The table lists the band gaps of 16 crystals that contain phosphorus, which we calculate with PBE+D3(BJ) in GPAW. The crystal structures come from an earlier relaxation with r2SCAN. Unlike the other columns, the mean atomic mass follows directly from the formula.

| crystal | structure | mean atomic mass (u) | band gap (eV) |
|---|---|---|---|
| In3SbAsP | Imm2 | 95.35 | 0.00 |
| BiPSe4 | Cmcm | 92.64 | 0.33 |
| Ag3PbP7 | P2_1/m | 67.97 | 0.61 |
| Ag3PS4 | Pmn2_1 | 60.35 | 1.16 |
| Ag3SnP7 | P2_1/m | 59.92 | 0.48 |
| Cu4SnP4 | P-43m | 55.20 | 0.00 |
| Al2SbP | Pm | 51.67 | 0.69 |
| AlGaAsP | Pmm2 | 50.65 | 1.50 |
| AlGa3AsP3 | Cm | 50.50 | 1.49 |
| Al6SbAs2P3 | Pm | 43.87 | 0.67 |
| Zn3Si2GeP6 | P31m | 42.57 | 0.00 |
| MgZn2Si2GeP6 | Cm | 39.14 | 0.00 |
| SiGeP2O | P2_1 | 35.73 | 1.27 |
| Ca3P4 | Fdd2 | 34.88 | 0.86 |
| Mg3Si2GeP6 | P31m | 32.30 | 0.00 |
| BPO4 | P3_121 | 17.63 | 7.45 |

No clear tendency connects band gap and mean atomic mass in the table.

Band gaps calculated with PBE+D3(BJ) usually come out smaller than measured band gaps.